This entry collects elastic constant C12 and minimum optical phonon frequency of 10 crystals of space group P-6. We calculated everything with PET-OMat-S, using UPET.

```
crystal   C12 (GPa)  min. optical phonon at Γ (cm⁻¹)
Ba2MgTe3      25.56                              -31
Ba2CuSe3      49.08                               16
CuPb2S3       56.41                              -77
Hf6SiSnB      74.16                               86
Zr6SiSnB      74.21                              108
Ti6SiSnB      81.62                              124
NbAlC2       155.11                               25
Ta2NbN3      212.97                              155
TaNbVN3      215.51                              165
Ta2VC3       223.25                              111
```

There is a general tendency for a higher minimum optical phonon frequency to come with a higher elastic constant C12. Not every pair follows it. For Zr6SiSnB the minimum optical phonon frequency is 108 cm⁻¹ and for NbAlC2 it is 25 cm⁻¹, but the elastic constant C12 of Zr6SiSnB (74.21 GPa) is lower than that of NbAlC2 (155.11 GPa). Where only one element changes down a group, the minimum optical phonon frequency goes down every time: Ti6SiSnB 124 cm⁻¹, Zr6SiSnB 108 cm⁻¹, Hf6SiSnB 86 cm⁻¹.

If a frequency in this table is negative, read it as imaginary. An imaginary frequency means the structure, in this form, is not stable. Whether all of these crystals can be made is not something these calculations tell us, and some of them exist only on paper.